### A computational survey of elastic constant C13, volume per atom and maximum zone-centre phonon frequency without LO shift in crystals that contain titanium

We report the elastic constant C13, volume per atom and maximum zone-centre phonon frequency without LO shift of 12 crystals that contain titanium, calculated at the PET-MAD-S 1.6 level with UPET 0.3.1.

| crystal | structure | C13 (GPa) | volume per atom (Å³) | max. phonon at Γ, no LO shift (cm⁻¹) |
|---|---|---|---|---|
| Ti2Al12WMo | I4/mmm | 38 | 15.10 | 419 |
| TiNbSi | P3m1 | 112 | 17.30 | 405 |
| Zr2TiSi2 | P4/mbm | 76 | 17.72 | 399 |
| TiTa2Si2 | P4/mbm | 87 | 15.29 | 473 |
| TiRuCN | R3m | 98 | 10.31 | 632 |
| La2TiMoN4 | P-6m2 | 119 | 12.88 | 701 |
| Ti4MoC5 | R-3m | 150 | 10.23 | 686 |
| HfTiAsC | P3m1 | 106 | 14.56 | 558 |
| Ti2VAlO8 | I-4 | 104 | 9.38 | 831 |
| ZrHfTi2N4 | I-4m2 | 90 | 10.81 | 546 |
| HfTi3CN3 | R3m | 154 | 10.28 | 609 |
| Ti2Si3C5 | R3m | 97 | 11.43 | 847 |

- On the whole, the data show an inverse tendency, with a lower maximum zone-centre phonon frequency without LO shift mostly found alongside a larger volume per atom.
- One exception is La2TiMoN4 relative to HfTi3CN3. The volume per atom is 12.88 Å³ for La2TiMoN4 and 10.28 Å³ for HfTi3CN3, but the maximum zone-centre phonon frequency without LO shift of La2TiMoN4, 701 cm⁻¹, is higher than the 609 cm⁻¹ of HfTi3CN3.
- The highest maximum zone-centre phonon frequency without LO shift in the table belongs to Ti2Si3C5 (847 cm⁻¹), and the lowest to Zr2TiSi2 (399 cm⁻¹).